## Calculated volume per atom and bulk modulus of crystals that contain antimony

This table lists the volume per atom and bulk modulus of 10 crystals that contain antimony, which I calculated with RPBE in SIESTA 5.4.2.

```
crystal,volume per atom (Å³),bulk modulus (GPa)
Li2PbSbN (P4/mmm),19.36,48.41
Zr4Co4Sb3As (P-43m),18.84,134.14
GaSb (wurtzite),31.53,42.23
AlSb (zinc blende),30.94,47.89
Al3Sb2As (Imm2),28.68,51.46
Al2SbAs (P-4m2),27.46,53.72
Al3SbAs2 (P3m1),26.52,56.36
In4Sb3As (P-43m),36.21,36.14
AlSb (wurtzite),30.92,47.66
GaInSbAs (Pmm2),31.39,42.31
```

The volume per atom ranges from 18.84 Å³ for Zr4Co4Sb3As up to 36.21 Å³ for In4Sb3As. The volume per atom and the bulk modulus tend to run against each other: where the volume per atom is larger, the bulk modulus is mostly lower. Compare Al2SbAs with Li2PbSbN. With 27.46 Å³ against 19.36 Å³, Al2SbAs has a larger volume per atom, yet its bulk modulus of 53.72 GPa is higher than the 48.41 GPa of Li2PbSbN.